Using VASP with r2SCAN+D4, I calculated the density and volume per atom of 18 crystals of three elements, as listed below. The mean atomic mass did not need a calculation and simply followed from the chemical formula.

```
crystal           density (g/cm³)  mean atomic mass (u)  volume per atom (Å³)
In2AsP (R-3m)               6.448                 83.88                21.601
NaTlSe2 (I-4m2)             6.182                 96.33                25.874
Ga2AsN (P-4m2)              5.814                 57.09                16.306
Li2AgSb (F-43m)             5.695                 60.88                17.750
Cd2HgS3 (P3m1)              5.678                 86.93                25.424
Zn2TeSe (P-4m2)             5.537                 84.33                25.293
Ga2SbAs (P-4m2)             5.483                 84.03                25.448
In2SbP (P3m1)               5.298                 95.59                29.959
Ga2TeSe (P6_3mc)            5.211                 86.50                27.565
B2AsN (P-4m2)               4.837                 27.64                 9.488
KCdSb (P4/nmm)              4.776                 91.09                31.674
GaAlAs2 (P3m1)              4.534                 61.64                22.573
GaInS2 (P6_3mc)             4.307                 62.17                23.969
MgCd2S3 (P3m1)              3.942                 57.55                24.241
KMgSb (P4/nmm)              3.248                 61.72                31.556
AlSbO4 (I-4)                3.212                 35.46                18.331
LiBO2 (I-42d)               2.918                 12.44                 7.078
LiHO (P4/nmm)               1.579                  7.98                 8.395
```

KCdSb had the largest volume per atom in the table (31.674 Å³), and LiBO2 had the smallest volume per atom (7.078 Å³). Crystals with a higher mean atomic mass mostly had a larger volume per atom as well. Cd2HgS3 and KMgSb did not fit this. The mean atomic mass of Cd2HgS3 was higher (86.93 u against 61.72 u), but its volume per atom was smaller, 25.424 Å³ against 31.556 Å³. Li2AgSb and KMgSb had nearly the same mean atomic mass (60.88 u and 61.72 u) but clearly different volume per atom: 17.750 Å³ against 31.556 Å³. I split the table into the 3 crystals that contain lithium and the remainder. The mean volume per atom was 11.074 Å³ for the first group and 23.953 Å³ for the second.